## Calculated defect formation energy, maximum shift of a host atom, outward shift of the neighbours and gap between filled and empty levels of point defects in crystals that contain titanium

We calculated the defect formation energy, maximum shift of a host atom, outward shift of the neighbours and gap between filled and empty levels of 12 point defects in crystals that contain titanium with r2SCAN, using VASP, and the results are given below.

```
crystal      crystal structure                                             defect  defect formation energy (eV)  max. shift of a host atom (Å)  mean outward shift of neighbours (Å)  gap between filled and empty levels (eV)
TiSiO4                    C2/m                       Ti vacancy, cell of 35 atoms                          13.1                            2.0                                 0.214                                     0.755
HfTi4Pb5O15                 Cm         Ti vacancy (site 2 of 4), cell of 24 atoms                          12.4                            1.3                                 0.273                                     1.471
HfTi3O8                     Cm         Ti vacancy (site 1 of 3), cell of 35 atoms                          16.6                            0.5                                 0.085                                     0.866
HfTiO4                   I-4m2                       Hf vacancy, cell of 29 atoms                          18.1                            0.4                                 0.173                                     0.256
HfTiSi2O8                   P3          O vacancy (site 3 of 4), cell of 35 atoms                           6.1                            0.3                                -0.307                                     3.322
ZrTiPb2O6                 Pmm2         O vacancy (next to 2 Ti), cell of 29 atoms                           5.0                            0.3                                 0.199                                     1.128
BaTiSi3O9                P-6c2                Ti-on-Si antisite, cell of 28 atoms                          -0.1                            0.2                                 0.167                                     3.728
KLaTi2O6                P4/mmm                       Ti vacancy, cell of 39 atoms                          15.8                            0.2                                 0.113                                     0.000
Zr2HfTiO8                  I-4          O vacancy (3-fold site), cell of 23 atoms                           6.3                            0.2                                -0.026                                     0.699
TiSiC2                    P3m1  Si-on-Ti antisite (site 2 of 2), cell of 32 atoms                           0.5                            0.1                                -0.113                                     1.315
TiCoSb            half-Heusler                Ti-on-Sb antisite, cell of 24 atoms                           2.8                            0.1                                -0.098                                     0.000
TiPtSn            half-Heusler                       Sn vacancy, cell of 23 atoms                           4.4                            0.0                                 0.005                                     0.000
```

The maximum shift of a host atom ranged from 0.0 Å for the Sn vacancy in TiPtSn to 2.0 Å for the Ti vacancy in TiSiO4. Crystals with a higher defect formation energy mostly had a larger maximum shift of a host atom as well. A counterexample was the Hf vacancy in HfTiO4 compared with the Ti vacancy in TiSiO4. Its defect formation energy of 18.1 eV exceeded the 13.1 eV of the Ti vacancy in TiSiO4, but its maximum shift of a host atom of 0.4 Å was smaller than the 2.0 Å of the Ti vacancy in TiSiO4. Taken as a group, the 9 crystals that contain oxygen averaged 0.6 Å in maximum shift of a host atom, the remaining ones 0.1 Å. All defects were treated as neutral, with energies referred to exchange of atoms with the pure elements.